# Crystals of space group P-6m2 compared by volume per atom and formation energy

The table below lists the volume per atom and formation energy of 9 crystals of space group P-6m2, as calculated with SevenNet-0 in SevenNet. The mean atomic mass is not a result of the calculations. It follows directly from the chemical formula.

\begin{tabular}{lrrr}
\hline
crystal & mean atomic mass (u) & volume per atom (Å³) & formation energy (eV/atom) \\
\hline
Ca2SeS & 48 & 30.776 & -1.954 \\
Na6BiP & 47 & 27.853 & -0.323 \\
NaAuHg & 140 & 23.201 & -0.256 \\
InNi2Sb & 88 & 17.402 & -0.223 \\
Ni2BiSb & 112 & 18.559 & -0.150 \\
CrNi3 & 57 & 10.981 & 0.012 \\
IrRu5 & 116 & 14.134 & 0.033 \\
RhRu5 & 101 & 14.015 & 0.041 \\
CoRu5 & 94 & 13.409 & 0.089 \\
\hline
\end{tabular}

The formation energy ranges from −1.954 eV/atom for Ca2SeS to 0.089 eV/atom for CoRu5. By and large, the volume per atom falls as the formation energy rises in this table, so that a higher formation energy usually means a smaller volume per atom. Not every pair fits, however. For RhRu5 and CrNi3 the formation energy is 0.041 eV/atom and 0.012 eV/atom, and the volume per atom is 14.015 Å³ and 10.981 Å³, so the higher formation energy here goes with the larger volume per atom.